### Lattice parameter a and Fermi velocity for a set of crystals of the CsCl type that contain ruthenium

Calculations with RPBE, carried out in GPAW, provide the lattice parameter a and Fermi velocity of the 7 crystals of the CsCl type that contain ruthenium listed in the table below.

| crystal | a (Å) | mean Fermi velocity (×10⁵ m/s) |
|---|---|---|
| HfRu | 3.2673 | 6.6 |
| ZrRu | 3.2857 | 6.4 |
| TiRu | 3.1000 | 6.9 |
| AlRu | 3.0241 | 5.3 |
| NbRu | 3.1847 | 3.2 |
| TaRu | 3.1893 | 3.3 |
| ScRu | 3.2368 | 4.8 |

There is no evident relation in this table between the Fermi velocity of a crystal and its lattice parameter a.